The table lists 6 crystals of space group Pm with their mean nearest-neighbour distance, density and formation energy. We calculated these values with r2SCAN, using VASP. The mean atomic mass follows from the composition. It is not an output of the calculations.

| crystal | mean nearest-neighbour distance (Å) | density (g/cm³) | mean atomic mass (u) | formation energy (eV/atom) |
|---|---|---|---|---|
| Si11C5 | 1.9014 | 2.7 | 23.1 | 0.5315 |
| Al3InAsN3 | 1.9788 | 4.6 | 39.1 | −0.8454 |
| Al2In4B2Sb3As5 | 2.3808 | 5.3 | 79.7 | −0.0912 |
| MgHg3Te4 | 2.8220 | 6.7 | 142.1 | −0.3954 |
| NiPtSi2 | 2.3276 | 9.5 | 77.5 | −0.5785 |
| Ag2PdSn | 2.8559 | 10.3 | 110.2 | −0.1579 |

The density spans from 2.7 g/cm³ for Si11C5 to 10.3 g/cm³ for Ag2PdSn. Crystals with a larger mean nearest-neighbour distance tend to have a higher density. The trend is not strict. Compare Al2In4B2Sb3As5 with NiPtSi2. The mean nearest-neighbour distance is larger for Al2In4B2Sb3As5 (2.3808 Å against 2.3276 Å). The density is lower for Al2In4B2Sb3As5 (5.3 g/cm³ against 9.5 g/cm³). MgHg3Te4 and Ag2PdSn have nearly the same mean nearest-neighbour distance, at 2.8220 Å and 2.8559 Å. Their densities differ clearly, at 6.7 g/cm³ and 10.3 g/cm³.